Crystals of space group F-43m compared by band gaps

Listed below are 11 crystals of space group F-43m together with their band gaps, as calculated in Quantum ESPRESSO at the r2SCAN level. The geometries used here come from an earlier relaxation with PBEsol. Unlike the other columns, the mean atomic mass is fixed by the formula and was not computed.

| crystal | band gap (eV) | mean atomic mass (u) |
|---|---|---|
| TiSiO4 | 4.76 | 23.3 |
| MgSc4ZnO8 | 4.32 | 28.4 |
| CsRbNaScF6 | 7.98 | 40.0 |
| RbKTiCl6 | 2.55 | 42.8 |
| BaNaZrNbO6 | 2.88 | 44.0 |
| AlMo4S8 | 0.00 | 51.3 |
| CsRbMnHgF6 | 1.03 | 58.8 |
| TiNbCo4 | 0.00 | 62.8 |
| TiCo4Mo | 0.00 | 63.3 |
| TiCo4W | 0.00 | 77.9 |
| ScAlCdAu | 0.00 | 95.3 |

The mean atomic mass and the band gap tend to move in opposite directions: a higher mean atomic mass mostly goes with a smaller band gap. The trend does not hold for CsRbNaScF6 and TiSiO4. Although the mean atomic mass of CsRbNaScF6 is higher (40.0 u against 23.3 u), its band gap of 7.98 eV is larger than the 4.76 eV of TiSiO4. The 3 crystals that contain cobalt have a mean band gap of 0.00 eV, the others a mean of 2.94 eV.